Calculated maximum atomic spin moment and maximum gap near the Fermi level of point defects in crystals that contain zinc

This table reports calculated maximum atomic spin moment and maximum gap near the Fermi level for 10 point defects in crystals that contain zinc. The calculations were made with PBE+D3 in SIESTA. All structures had first been relaxed using PBE.

```
crystal     crystal structure                                              defect  max. spin moment of an atom (μB)  max. gap near the Fermi level (eV)
Mg2Zn2CdO5                R3m          Mg vacancy (site 1 of 2), cell of 29 atoms                              0.46                                0.72
Zn2SiO4                 I-42d                          Ag-doped, cell of 28 atoms                              0.38                                1.95
ZnAl6SnN8                  Pm                           O-doped, cell of 32 atoms                              0.29                                1.11
MgZn2CdO4                 R3m  6.25% N, +0.75% biaxial strain in the (0001) plane                              0.48                                0.39
ZnCdO2                   P3m1                        Cd vacancy, cell of 35 atoms                              0.34                                0.25
Mg5ZnO6                  C2/m                                             8.33% N                              0.55                                2.58
Zn3Ga2O6                  R3m                                             5.56% N                              0.52                                0.93
MgZnO2                   P3m1   5.56% N, +0.8% biaxial strain in the (0001) plane                              0.63                                1.11
MgZnCdO3                   Cm          Cd vacancy (site 2 of 2), cell of 35 atoms                              0.38                                1.00
Mg2Zn5O7                  R3m          Zn vacancy (site 3 of 5), cell of 41 atoms                              0.41                                1.18
```

Sorting the crystals by maximum gap near the Fermi level does not bring their maximum atomic spin moments into any recognizable pattern.